### Point defects in crystals that contain oxygen: gap between filled and empty levels and maximum atomic spin moment

Calculated values of gap between filled and empty levels and maximum atomic spin moment are given below for 10 point defects in crystals that contain oxygen. All calculations used PBEsol and were run in VASP.

| crystal | crystal structure | defect | gap between filled and empty levels (eV) | max. spin moment of an atom (μB) |
|---|---|---|---|---|
| VSeO4 | P2_1/c | 6.25% Cl | 0.00 | 1.30 |
| Li2ZrWO6 | R3 | Ta-doped, cell of 40 atoms | 0.00 | 0.14 |
| Gd2SO2 | P-3m1 | 8.33% N | 0.00 | 6.78 |
| LuAsO4 | I4_1/amd | Ge-doped, cell of 48 atoms | 0.00 | 0.13 |
| ScAlO3 | R32 | 12.5% Mg | 0.00 | 0.07 |
| Ga2O3 | C2/m | Ga vacancy (4-fold site), cell of 29 atoms | 0.03 | 0.59 |
| Ca2VO3 | C2/m | Ti-doped, cell of 48 atoms | 0.10 | 2.28 |
| NbAlO4 | C2/m | 25% Sn | 0.13 | 0.49 |
| La2TaNbO8 | C2 | As-doped, cell of 24 atoms | 0.31 | 0.33 |
| ScAl3O6 | R3 | N-doped, cell of 40 atoms | 0.96 | 0.51 |

For the 3 entries that contain aluminium, the mean gap between filled and empty levels is 0.36 eV. The remaining entries have a mean of 0.06 eV. No clear trend links gap between filled and empty levels with maximum atomic spin moment across these crystals.